For 10 point defects in crystals that contain nickel, the change in volume per atom, density of states near the Fermi level and distance to the site's neighbours were calculated in VASP at the r2SCAN level and are listed in the table.

| crystal | crystal structure | defect | change in volume (%) | DOS within 0.4 eV of the Fermi level (states/eV per atom) | mean distance to neighbours (Å) |
|---|---|---|---|---|---|
| Co2NiS4 | spinel | 6.25% P | -0.136 | 0.55 | 2.22 |
| AlNi | CsCl type | Mn-doped, cell of 32 atoms | 0.221 | 0.48 | 2.47 |
| HfNi2Sb | P6_3/mmc | 12.5% Nb | -0.568 | 0.55 | 2.91 |
| NiPtSi2 | P4mm | 12.5% Pb | 4.242 | 0.37 | 2.80 |
| NiAsSe | P2_13 | P-doped, cell of 24 atoms | -0.903 | 0.48 | 2.33 |
| FeNi3 | I4/mmm | 20% Cu | -0.195 | 0.82 | 2.49 |
| Li2InNi | F-43m | Ag-doped, cell of 32 atoms | 0.325 | 0.44 | 2.67 |
| NiSi | Pmmn | 12.5% Al | 0.767 | 0.20 | 2.41 |
| Ni3Sn | P6_3/mmc | Al-doped, cell of 24 atoms | -2.025 | 0.73 | 2.56 |
| ZrNi3 | P6_3/mmc | Pt-doped, cell of 24 atoms | 1.800 | 0.34 | 2.67 |

There is a general tendency for the change in volume per atom to be smaller in crystals where the density of states near the Fermi level is higher. The tendency does not hold for Co2NiS4 with 6.25% P and P-doped NiAsSe. With a density of states near the Fermi level of 0.55 states/eV per atom against 0.48 states/eV per atom, Co2NiS4 with 6.25% P still has a change in volume per atom of -0.136 %, which is larger than the -0.903 % of P-doped NiAsSe. Likewise, NiPtSi2 with 12.5% Pb has a higher density of states near the Fermi level than NiSi with 12.5% Al (0.37 states/eV per atom against 0.20 states/eV per atom) but a change in volume per atom that is larger (4.242 % against 0.767 %). Of all entries, NiPtSi2 with 12.5% Pb reaches the largest change in volume per atom with 4.242 %, while Al-doped Ni3Sn stays at -2.025 %, the smallest value listed.